Computed mean nearest-neighbour distance, minimum optical phonon frequency and shear modulus of crystals of four elements

The table lists the mean nearest-neighbour distance, minimum optical phonon frequency and shear modulus of 7 crystals of four elements, calculated with PET-OMat-S in UPET.

| crystal | structure | mean nearest-neighbour distance (Å) | min. optical phonon at Γ (cm⁻¹) | shear modulus (GPa) |
|---|---|---|---|---|
| AlIn2SbAs4 | P3m1 | 2.633 | 31.59 | 11 |
| Zn4TeSe2S | P3m1 | 2.467 | 34.67 | 25 |
| MgCd3Se2S2 | Cm | 2.567 | 38.43 | 16 |
| In2CoAuSn6 | C2 | 2.718 | 43.45 | 21 |
| ZnCuSeS | P3m1 | 2.326 | 61.65 | 22 |
| TiAl3Ni3Mo | R3m | 2.489 | 85.83 | 48 |
| Co4Ir2WMo | Amm2 | 2.564 | 100.16 | 141 |

The shear modulus is highest for Co4Ir2WMo (141 GPa) and lowest for AlIn2SbAs4 (11 GPa). The shear modulus tends to be higher where the minimum optical phonon frequency is higher. In2CoAuSn6 and Zn4TeSe2S go against this. In2CoAuSn6 has the higher minimum optical phonon frequency (43.45 cm⁻¹ against 34.67 cm⁻¹), yet its shear modulus is lower: 21 GPa against 25 GPa.